The table lists the maximum gap near the Fermi level and change in volume per atom of 12 point defects in crystals that contain oxygen, calculated with r2SCAN in the unnamed code.

```json
[
  {"crystal": "LiH3C3N3ClO3", "crystal structure": "R3m", "defect": "Br-doped, cell of 56 atoms", "max. gap near the Fermi level (eV)": 5.08, "change in volume (%)": 1.70},
  {"crystal": "Bi2S3O12", "crystal structure": "C2/c", "defect": "As-doped, cell of 34 atoms", "max. gap near the Fermi level (eV)": 4.95, "change in volume (%)": 0.30},
  {"crystal": "LaYO3", "crystal structure": "P-3m1", "defect": "Sr-doped, cell of 30 atoms", "max. gap near the Fermi level (eV)": 4.14, "change in volume (%)": 1.16},
  {"crystal": "LiTaO3", "crystal structure": "R3c", "defect": "B-doped, cell of 40 atoms", "max. gap near the Fermi level (eV)": 4.06, "change in volume (%)": -1.06},
  {"crystal": "Mg5ZnO6", "crystal structure": "Amm2", "defect": "5% Li", "max. gap near the Fermi level (eV)": 3.08, "change in volume (%)": -0.59},
  {"crystal": "TiO2", "crystal structure": "I4_1/amd", "defect": "2.78% H", "max. gap near the Fermi level (eV)": 2.64, "change in volume (%)": -0.02},
  {"crystal": "RbLuSO", "crystal structure": "R3m", "defect": "I-doped, cell of 28 atoms", "max. gap near the Fermi level (eV)": 2.58, "change in volume (%)": 2.59},
  {"crystal": "SrTiO3", "crystal structure": "I4/mcm", "defect": "La-doped, cell of 40 atoms", "max. gap near the Fermi level (eV)": 2.52, "change in volume (%)": 0.25},
  {"crystal": "AlAgO2", "crystal structure": "P6_3/mmc", "defect": "Cu-doped, cell of 32 atoms", "max. gap near the Fermi level (eV)": 1.62, "change in volume (%)": -1.27},
  {"crystal": "Ta2O5", "crystal structure": "Pmmn", "defect": "2.5% Si", "max. gap near the Fermi level (eV)": 1.47, "change in volume (%)": 1.44},
  {"crystal": "WO3", "crystal structure": "P6/mmm", "defect": "11.1% Ag", "max. gap near the Fermi level (eV)": 0.31, "change in volume (%)": 0.10},
  {"crystal": "SrRu2O6", "crystal structure": "P-31m", "defect": "Cl-doped, cell of 27 atoms", "max. gap near the Fermi level (eV)": 0.28, "change in volume (%)": 4.62}
]
```

Of the crystals in the table, Br-doped LiH3C3N3ClO3 has the largest maximum gap near the Fermi level at 5.08 eV, and Cl-doped SrRu2O6 has the smallest, at 0.28 eV. Knowing the maximum gap near the Fermi level of a crystal in this table says little about its change in volume per atom.